Values of band gaps calculated for crystals that contain sulfur

The table lists the band gaps of 6 crystals that contain sulfur, calculated with DD-r2SCANH in VASP. Before these calculations, the geometries were relaxed with r2SCAN+rVV10. The mean atomic mass requires no calculation, since the formula alone fixes it.

\begin{tabular}{lrr}
\hline
crystal & band gap (eV) & mean atomic mass (u) \\
\hline
W3Te4S2 (P1) & 1.326 & 125.12 \\
Ge2SeS (Pmc2\_1) & 1.605 & 64.07 \\
W3Te5S (Cm) & 1.274 & 135.73 \\
WS2 (R3m) & 1.614 & 82.65 \\
W3Te2S4 (P1) & 1.435 & 103.88 \\
Pb2SeS (P4mm) & 0.730 & 131.36 \\
\hline
\end{tabular}

The band gap ranges from 0.730 eV for Pb2SeS to 1.614 eV for WS2. The band gap broadly decreases as the mean atomic mass increases across the table. One departure from this trend concerns W3Te5S and Pb2SeS. Although the mean atomic mass of W3Te5S is higher (135.73 u versus 131.36 u), its band gap is larger (1.274 eV versus 0.730 eV).